The table lists elastic constant C33, Young's modulus, mean nearest-neighbour distance and formation energy for 9 crystals that contain tin, calculated with LDA in CP2K.

| crystal | C33 (GPa) | Young's modulus (GPa) | mean nearest-neighbour distance (Å) | formation energy (eV/atom) |
|---|---|---|---|---|
| MgSnO3 (R-3) | 240.86 | 217.4 | 2.02 | −2.28 |
| GeSn2C (P3m1) | 184.56 | 107.6 | 2.28 | 0.73 |
| GeSnTe2 (P4/mmm) | 157.73 | 93.6 | 3.04 | −0.12 |
| Si2Ge3Sn (I-4m2) | 126.78 | 126.7 | 2.42 | 0.07 |
| TiSn3S8 (R-3m) | 100.75 | 71.5 | 2.48 | −0.69 |
| Ge2SnS3 (P3m1) | 60.65 | 79.5 | 2.60 | −0.38 |
| GeSnSeS (P3m1) | 40.92 | 42.2 | 2.61 | −0.28 |
| SiSnS4 (P-4m2) | 34.54 | 49.5 | 2.27 | −0.50 |
| TiSnSe4 (P3m1) | 32.11 | 47.6 | 2.61 | −0.70 |

The highest elastic constant C33 belongs to MgSnO3 (240.86 GPa), the lowest to TiSnSe4 (32.11 GPa). A higher elastic constant C33 is mostly found in crystals whose Young's modulus is higher.

Si2Ge3Sn does not fit this trend. Its Young's modulus is higher than that of GeSn2C (126.7 GPa against 107.6 GPa), yet its elastic constant C33 is lower (126.78 GPa against 184.56 GPa). Mean elastic constant C33: 59.22 GPa for the 4 crystals that contain sulfur, 148.41 GPa for the rest.